Band gap, electron affinity and ionisation energy for a set of sheets that contain tellurium

This table holds 9 sheets that contain tellurium. The band gap, electron affinity and ionisation energy shown for each were calculated with r2SCAN in GPAW 26.7.0. All calculations start from structures relaxed with another method, rev-vdW-DF2.

\begin{tabular}{lrrrr}
\hline
crystal & form & band gap (eV) & electron affinity (eV) & ionisation energy (eV) \\
\hline
WTeSe & 4 layers & 0.39 & 3.2 & 3.590 \\
Pb2TeSe & single layer & 1.14 & 3.4 & 4.501 \\
WMoTe4 & single layer & 1.20 & 3.7 & 4.905 \\
Ge2TeSe & single layer & 0.65 & 3.7 & 4.354 \\
WTe2 & 4 layers & 1.02 & 3.7 & 4.741 \\
SnTe & single layer & 0.78 & 3.8 & 4.599 \\
MoTe2 & turned 180°, Te over a hollow & 1.14 & 3.9 & 5.017 \\
WMoTe2Se2 & 2 layers & 1.13 & 3.9 & 5.019 \\
SnSb2Te4 & single layer & 0.82 & 4.2 & 4.987 \\
\hline
\end{tabular}

No crystal in the table has an electron affinity above that of SnSb2Te4 (4.2 eV) or below that of WTeSe (3.2 eV). I see a tendency for electron affinity and ionisation energy to go up together, with some exceptions. Compare SnTe with WMoTe4: with electron affinity values of 3.8 eV and 3.7 eV, the electron affinity of SnTe is larger. Its ionisation energy, however, is lower, at 4.599 eV against 4.905 eV. I split the table into the 4 crystals that contain selenium and the remaining ones. Their mean electron affinities are 3.5 eV and 3.9 eV.